Poisson's ratio and elastic constant C33, computed for crystals that contain arsenic

This table contains 8 crystals that contain arsenic with their Poisson's ratio and elastic constant C33, calculated with PET-OMat-S in UPET.

| crystal | structure | Poisson's ratio | C33 (GPa) |
|---|---|---|---|
| CuAsTe2 | P-4m2 | 0.4166 | 26.8 |
| Cs5Cd2As3 | I4/mmm | 0.3107 | 33.5 |
| Na3Ag3As2 | R-3m | 0.3529 | 50.4 |
| Li2MnCoAs2 | P-4m2 | 0.2634 | 95.3 |
| LaAl2As2 | P-3m1 | 0.2975 | 128.4 |
| Al4HgAs4Se | R3m | 0.2673 | 130.2 |
| AlGaBAs3 | P3m1 | 0.2484 | 175.2 |
| MgMn6Al3As3 | P-6m2 | 0.2273 | 216.4 |

- Poisson's ratio ranges from 0.2273 for MgMn6Al3As3 to 0.4166 for CuAsTe2.
- In most cases, the higher the elastic constant C33, the lower the Poisson's ratio.
- Na3Ag3As2 departs from the tendency relative to Cs5Cd2As3: elastic constant C33 50.4 GPa against 33.5 GPa, Poisson's ratio 0.3529 against 0.3107. Its Poisson's ratio is thus higher although its elastic constant C33 is higher.
- Crystals that contain aluminium (4 entries) have a mean Poisson's ratio of 0.2601, the others one of 0.3359.